Calculated shear modulus and volume per atom for crystals of space group Pmmm

The 13 crystals of space group Pmmm in the table come with their shear modulus and volume per atom. These are MACE-MPA-0 results from MACE.

```
crystal      shear modulus (GPa)  volume per atom (Å³)
Ba3SrBiSb                  12.49                43.193
Zn3Pt3Si2                  17.86                14.253
Hf4AlGaPt2                 47.90                18.287
Ni2PdPt                    80.59                13.306
Mn2PdPt                    50.64                15.141
Mn2Fe3Co3                  77.36                11.578
HfVIrWO8                   69.97                11.836
Mn5Fe3Co4                  85.12                10.971
RbMgHBr2                   17.94                25.151
LiLaCdP2                   26.52                20.269
NbMoB4                    169.17                 9.099
Ti4TaAl9Mo2                55.65                15.750
FeCo2Pt3                  102.43                13.713
```

Where the volume per atom is larger, the shear modulus is usually lower. Compare Hf4AlGaPt2 (volume per atom 18.287 Å³, shear modulus 47.90 GPa) with Zn3Pt3Si2 (volume per atom 14.253 Å³, shear modulus 17.86 GPa). Here the crystal with the larger volume per atom has the higher shear modulus. Of all entries, Ba3SrBiSb has the largest volume per atom, 43.193 Å³. NbMoB4 has the smallest one, 9.099 Å³.